Computed mean nearest-neighbour distance and density of selected crystals that contain niobium

We calculated the mean nearest-neighbour distance and density of 10 crystals that contain niobium with MACE-MPA-0 in MACE, and the table summarizes the results.

```
crystal    structure  mean nearest-neighbour distance (Å)  density (g/cm³)
LiNbO3          P4mm                                1.941              3.7
TiNbV2O8        C2/m                                1.987              4.6
YNbO4         P4/nbm                                1.992              5.4
CaLa2NbO6     P2_1/c                                2.165              5.8
TaNbC2          Ama2                                2.275             10.5
TaNb3P4           P1                                2.512              7.8
NbW2Si6         C2/m                                2.623              8.4
TaNbAl6         C2/m                                2.668              5.9
TaNb2Ru9       P-3m1                                2.768             11.7
Nb15Ga         Pm-3m                                2.852              8.4
```

The mean nearest-neighbour distance and the density tend to go together in this table: a larger mean nearest-neighbour distance usually comes with a higher density. The trend does not hold for TaNbAl6 and TaNbC2. The mean nearest-neighbour distance is 2.668 Å for TaNbAl6 and 2.275 Å for TaNbC2, while the density is 5.9 g/cm³ and 10.5 g/cm³ respectively, so the density of TaNbAl6 is lower. Of all the crystals listed, Nb15Ga has the largest mean nearest-neighbour distance, at 2.852 Å. The smallest value belongs to LiNbO3, at 1.941 Å.